Listed are 15 crystals of three elements with their Fermi velocity and density of states near the Fermi level, as calculated by revPBE in GPAW 26.7.0. All calculations were performed on structures relaxed with PBEsol. Unlike the other values, the mean atomic mass was not calculated but taken from the formula.

```
crystal,structure,mean Fermi velocity (×10⁵ m/s),DOS within 0.2 eV of the Fermi level (states/eV per atom),mean atomic mass (u)
YZnPt,I4mm,5.231,0.441,116.5
InBSb2,P3m1,4.791,0.241,92.3
CoCuAu2,C2/m,2.870,0.920,129.1
ScVAs2,R-3m,2.050,0.935,61.4
Ge2SnAs,Pmm2,9.565,0.392,84.7
CrWN2,Pmm2,3.393,0.619,66.0
In2AsN,P3m1,3.925,0.183,79.6
NbW2Mo,Cmm2,7.274,0.418,139.1
VPtSi,half-Heusler,1.577,0.764,91.4
LiCuO2,P3m1,1.270,1.059,25.6
HgSiBi2,P3m1,4.405,0.500,161.7
NiPtRu2,P4/mmm,3.064,1.657,114.0
Ge2SnPb,Pmm2,9.135,0.476,117.8
Li2InSb,P4/mmm,10.337,0.284,62.6
LuNbO2,R-3m,5.964,0.409,75.0
```

- On the whole, the density of states near the Fermi level is lower where the Fermi velocity is higher, although the tendency is not strict.
- An exception is seen for Ge2SnPb and In2AsN: Ge2SnPb has the higher Fermi velocity of the two (9.135 ×10⁵ m/s against 3.925 ×10⁵ m/s), yet its density of states near the Fermi level is higher (0.476 states/eV per atom against 0.183 states/eV per atom).
- A further exception is found for NbW2Mo and InBSb2: NbW2Mo has the higher Fermi velocity (7.274 ×10⁵ m/s against 4.791 ×10⁵ m/s), yet its density of states near the Fermi level is higher (0.418 states/eV per atom against 0.241 states/eV per atom).